## Table of electron affinity, band gap and ionisation energy for films with (100) faces

In this exercise we look at 9 films with (100) faces. Their electron affinity, band gap and ionisation energy were calculated with HSE06, using VASP 6.6.1, and are listed in the table. Structures were not relaxed with the method used here but earlier, with r2SCAN.

```
crystal           crystal structure    film  electron affinity (eV)  band gap (eV)  ionisation energy (eV)
WO3(100)                     P4/ncc   5.2 Å                    5.21          4.282                     9.5
TiO2(100)                    rutile   6.9 Å                    5.08          3.735                     8.8
Sc2O3(100)                     C2/m  16.9 Å                    2.02          5.529                     7.5
Sr2ZrTiO6(100)                 I4/m   8.4 Å                    2.52          4.490                     7.0
InCd2CuS4(100)                I-42m   8.5 Å                    3.65          1.961                     5.6
Al2Ga3Sb4As(100)               Imm2   4.3 Å                    3.85          1.528                     5.4
Ga3In2Sb5(100)                 Imm2   8.9 Å                    3.73          1.238                     5.0
Sc5InN6(100)                   C2/m   6.8 Å                    2.36          1.932                     4.3
YSc4N5(100)                    I4/m  10.8 Å                    2.68          1.324                     4.0
```

Looking at the band gap column, the largest value belongs to Sc2O3(100) (5.529 eV) and the smallest to Ga3In2Sb5(100) (1.238 eV). A larger band gap mostly goes with a higher ionisation energy in this table.

Sc2O3(100) goes against this tendency. Its band gap is larger than that of WO3(100) (5.529 eV against 4.282 eV), yet its ionisation energy, 7.5 eV, is lower than the 9.5 eV of WO3(100). Likewise, Sr2ZrTiO6(100) does not fit the pattern when set beside TiO2(100). Its band gap is larger (4.490 eV against 3.735 eV), yet the ionisation energy of Sr2ZrTiO6(100) is lower than that of TiO2(100), 7.0 eV against 8.8 eV.